# Table: density of states near the Fermi level, mean nearest-neighbour distance, minimum optical phonon frequency and density of crystals that contain carbon

The table lists density of states near the Fermi level, mean nearest-neighbour distance, minimum optical phonon frequency and density for 19 crystals that contain carbon. All values were calculated with PBEsol in the unnamed code.

<table>
<tr><th>crystal</th><th>structure</th><th>DOS within 0.2 eV of the Fermi level (states/eV per atom)</th><th>mean nearest-neighbour distance (Å)</th><th>min. optical phonon at Γ (cm⁻¹)</th><th>density (g/cm³)</th></tr>
<tr><td>ScTaC2</td><td>R-3m</td><td>0.147</td><td>2.2319</td><td>192.00</td><td>9.074</td></tr>
<tr><td>HfTi2C3</td><td>P-3m1</td><td>0.149</td><td>2.1898</td><td>167.64</td><td>8.035</td></tr>
<tr><td>Nb3CN2</td><td>Amm2</td><td>0.260</td><td>2.0839</td><td>177.13</td><td>7.679</td></tr>
<tr><td>Ta3NbC4</td><td>P4/mmm</td><td>0.308</td><td>2.2115</td><td>116.27</td><td>12.954</td></tr>
<tr><td>Ti3MoCN3</td><td>Amm2</td><td>0.343</td><td>2.0793</td><td>136.70</td><td>6.373</td></tr>
<tr><td>Sn7C</td><td>P-43m</td><td>0.369</td><td>2.4886</td><td>35.79</td><td>5.969</td></tr>
<tr><td>Mg3RuC4</td><td>Immm</td><td>0.381</td><td>1.8089</td><td>-101.81</td><td>4.174</td></tr>
<tr><td>Nb5CN4</td><td>I4/m</td><td>0.388</td><td>2.1639</td><td>89.03</td><td>8.318</td></tr>
<tr><td>Ta2W3C5</td><td>P-6m2</td><td>0.417</td><td>2.1964</td><td>80.68</td><td>15.163</td></tr>
<tr><td>Ta2V2CN</td><td>P3m1</td><td>0.434</td><td>2.0634</td><td>75.82</td><td>11.289</td></tr>
<tr><td>Hf2V2CN3</td><td>C2/m</td><td>0.495</td><td>2.0682</td><td>141.92</td><td>10.436</td></tr>
<tr><td>Ta2RuCN2</td><td>Pm</td><td>0.497</td><td>2.0212</td><td>-42.35</td><td>12.418</td></tr>
<tr><td>ScAl3C3</td><td>P-6m2</td><td>0.506</td><td>2.0118</td><td>108.40</td><td>2.882</td></tr>
<tr><td>HfAlC2</td><td>P-6m2</td><td>0.613</td><td>2.1391</td><td>198.11</td><td>7.257</td></tr>
<tr><td>TiTaC</td><td>R3m</td><td>0.665</td><td>2.1163</td><td>204.48</td><td>10.061</td></tr>
<tr><td>Mn3In2Re3C2</td><td>P-4m2</td><td>0.782</td><td>2.1549</td><td>74.43</td><td>12.502</td></tr>
<tr><td>NbC</td><td>WC type</td><td>0.806</td><td>2.2579</td><td>500.71</td><td>7.675</td></tr>
<tr><td>Ti4Mo2CN</td><td>P-3m1</td><td>0.861</td><td>2.2668</td><td>-50.64</td><td>6.563</td></tr>
<tr><td>HfTiMoC</td><td>P6_3mc</td><td>1.144</td><td>2.3283</td><td>-57.22</td><td>9.464</td></tr>
</table>

The highest density of states near the Fermi level in the table belongs to HfTiMoC. The lowest belongs to ScTaC2. Is minimum optical phonon frequency related to density of states near the Fermi level in this table? Not in any clear way. Split the table in two. The 3 crystals that contain molybdenum have a mean density of states near the Fermi level of 0.783 states/eV per atom. The rest have a mean of 0.451 states/eV per atom. The table lists phonon frequencies. Negative numbers here mark imaginary frequencies. These show that the structure is unstable in this form.